The density, volume per atom and band gap of crystals of space group Cmc2_1 that contain arsenic

Here we look at 9 crystals of space group Cmc2_1 that contain arsenic. For each one, the table gives the density, volume per atom and band gap as calculated with PBEsol using GPAW.

| crystal | density (g/cm³) | volume per atom (Å³) | band gap (eV) |
|---|---|---|---|
| Al3As2P | 3.28 | 22.1 | 1.70 |
| Si2As2O | 3.73 | 19.8 | 0.99 |
| GaB2As3 | 5.39 | 16.2 | 0.80 |
| RbYCdAs2 | 5.45 | 26.6 | 0.79 |
| Ga2BAs3 | 5.36 | 19.3 | 0.71 |
| KYCdAs2 | 5.00 | 25.9 | 0.66 |
| Ba2PbAs2 | 6.34 | 33.1 | 0.16 |
| WAs2 | 10.99 | 16.8 | 0.00 |
| MoAsP | 7.22 | 15.5 | 0.00 |

As a general pattern, the band gap tends to be smaller where the density is higher. Some crystals may not follow it. Looking closely, GaB2As3 and KYCdAs2 do not fit the pattern. The density is 5.39 g/cm³ for GaB2As3 and 5.00 g/cm³ for KYCdAs2, while the band gap is 0.80 eV for GaB2As3 and 0.66 eV for KYCdAs2, so the band gap of GaB2As3 is larger. The highest density belongs to WAs2, at 10.99 g/cm³. At the other end sits Al3As2P, whose density of 3.28 g/cm³ is the lowest in the table.